## Crystals that contain rubidium compared by minimum direct gap and density

Calculations with r2SCAN, run in VASP, supplied the minimum direct gap and density of the 7 crystals that contain rubidium collected in the table below.

```
crystal            structure  minimum direct gap (eV)  density (g/cm³)
Rb2PdCl6               Fm-3m                      1.5            3.323
RbSnI3      cubic perovskite                      0.5            4.024
Rb2PtSi2               P-3m1                      0.2            3.439
RbLaTiO4                I4mm                      2.9            4.823
RbNbO3                  P4mm                      3.1            4.641
CsRbSr2Cl6              Amm2                      6.0            3.026
Rb2InAgCl6             Fm-3m                      1.5            3.574
```

- Of all the crystals listed, RbLaTiO4 has the highest density, namely 4.823 g/cm³, and CsRbSr2Cl6 the lowest, namely 3.026 g/cm³.
- Knowing the density of a crystal here says little about its minimum direct gap, as the two do not follow each other in any clear way.
- Taken as a group, the 3 crystals that contain chlorine reach an average density of 3.308 g/cm³, whereas the rest average 4.232 g/cm³.